The table below lists band gaps for 11 crystals of space group R-3m, calculated with TPSS in Quantum ESPRESSO 7.5. Geometries come from an earlier relaxation with r2SCAN. Unlike the other columns, mean atomic mass follows from the formula and was not calculated.

```
crystal	mean atomic mass (u)	band gap (eV)
WMo	140	0.00
ZrAg	100	0.00
NbMo	94	0.00
Cs2O	94	1.21
Cs2Cd2Br3Cl3	84	1.29
CsICl2	83	2.41
RbICl2	71	2.27
KICl2	59	2.28
Ti3Zn2O8	31	2.16
MgCN2	16	3.98
B	11	1.57
```

Band gap is not monotonic down the group: KICl2 2.28 eV, RbICl2 2.27 eV, CsICl2 2.41 eV. In most cases, the crystal with the higher mean atomic mass has the smaller band gap. CsICl2 goes against this: its mean atomic mass is higher than that of B (83 u against 11 u), yet its band gap is larger (2.41 eV against 1.57 eV).